The following table summarizes calculated band gap and volume per atom for 13 crystals of space group Cm. The calculations employed PBEsol as implemented in Quantum ESPRESSO. Band gaps calculated with PBEsol are usually smaller than the measured values.

| crystal | band gap (eV) | volume per atom (Å³) |
|---|---|---|
| Sr3La4 | 0.0 | 40.35 |
| Cd4HgTe5 | 0.3 | 34.44 |
| MgZn2CdSe4 | 1.2 | 24.63 |
| Si6GeC | 0.0 | 17.88 |
| MgCd2O3 | 0.5 | 14.66 |
| NbWSi3Ge | 0.0 | 14.24 |
| TaWSi3Ge | 0.0 | 14.21 |
| TaNb3O10 | 1.6 | 13.75 |
| Zr2Hf2CN3 | 0.0 | 11.82 |
| WMo3N2 | 0.0 | 11.81 |
| TaNb3N5 | 0.0 | 11.02 |
| HfNbN2 | 0.0 | 10.95 |
| Sc3AlBN5 | 0.7 | 10.33 |

Of all entries, Sr3La4 shows the largest volume per atom, 40.35 Å³, whereas the volume per atom of Sc3AlBN5, 10.33 Å³, is the smallest. The present results reveal no clear association between band gap and volume per atom. The mean volume per atom is 11.19 Å³ for the 5 crystals that contain nitrogen and 21.77 Å³ for all others.